**Point defects in crystals that contain selenium: maximum atomic spin moment and distance to the site's neighbours**

This table holds calculated values of maximum atomic spin moment and distance to the site's neighbours for 6 point defects in crystals that contain selenium. The calculations used HSE06 and were run in VASP.

| crystal | crystal structure | defect | max. spin moment of an atom (μB) | mean distance to neighbours (Å) |
|---|---|---|---|---|
| PbSe | rock salt | Cr-doped, cell of 54 atoms | 3.7 | 2.8234 |
| MgZnSe2 | Cm | Ni-doped, +0.8% biaxial strain in the (10-10) plane, cell of 32 atoms | 1.6 | 2.4632 |
| MgSe | zinc blende | Bi-doped, cell of 54 atoms | 0.3 | 2.8137 |
| InAgSe2 | I-42d | As-doped, cell of 40 atoms | 0.3 | 2.6118 |
| MgPSe3 | – | 12.5% Si, sheet | 0.1 | 2.2373 |
| Ag2WSe4 | – | Nb-doped, sheet, cell of 28 atoms | 0.1 | 2.4185 |

The distance to the site's neighbours is largest for Cr-doped PbSe at 2.8234 Å and smallest for MgPSe3 with 12.5% Si at 2.2373 Å. The table shows a tendency for the maximum atomic spin moment to rise along with the distance to the site's neighbours. Bi-doped MgSe and Ni-doped MgZnSe2 go against this tendency. Bi-doped MgSe has the larger distance to the site's neighbours (2.8137 Å against 2.4632 Å), yet its maximum atomic spin moment, 0.3 μB, is smaller than that of Ni-doped MgZnSe2, 1.6 μB. A similar distance to the site's neighbours does not guarantee a similar maximum atomic spin moment. Cr-doped PbSe and Bi-doped MgSe have distances to the site's neighbours of 2.8234 Å and 2.8137 Å but maximum atomic spin moments of 3.7 μB and 0.3 μB.